# Crystals with the zinc-blende structure: minimum direct gaps

In this section we compare 18 crystals with the zinc-blende structure. With HSE06@PBE in GPAW, we calculate their minimum direct gaps, which the table lists. The calculations use crystal structures that we relax beforehand with PBEsol. We do not calculate the mean atomic mass. We take it from the formula of each crystal.

```
crystal	minimum direct gap (eV)	mean atomic mass (u)
AlP	4.17	29
AlAs	2.78	51
CdSe	1.37	96
BeS	6.82	21
ZnO	2.44	41
GaP	2.79	50
SiC	5.77	20
MgO	5.21	20
BeO	9.46	13
CaTe	3.88	84
SiSn	1.33	73
AlN	5.44	20
CdS	2.04	72
ZnSe	2.36	72
BN	10.62	12
PbSe	1.56	143
NaBr	5.37	51
ZnS	3.41	49
```

Crystals with a larger minimum direct gap tend to have a lower mean atomic mass. The trend breaks for CaTe and ZnO. Although the minimum direct gap of CaTe is larger (3.88 eV, compared with 2.44 eV for ZnO), the mean atomic mass of CaTe is higher (84 u, compared with 41 u). Along ZnO 2.44 eV, ZnS 3.41 eV, ZnSe 2.36 eV, where each step swaps one element for the next member of its group, the minimum direct gap shows no consistent trend. The 3 crystals that contain selenium have a mean minimum direct gap of 1.76 eV, while the others average 4.77 eV. At 10.62 eV, the minimum direct gap of BN is the largest minimum direct gap in the table. The smallest minimum direct gap belongs to SiSn, with 1.33 eV.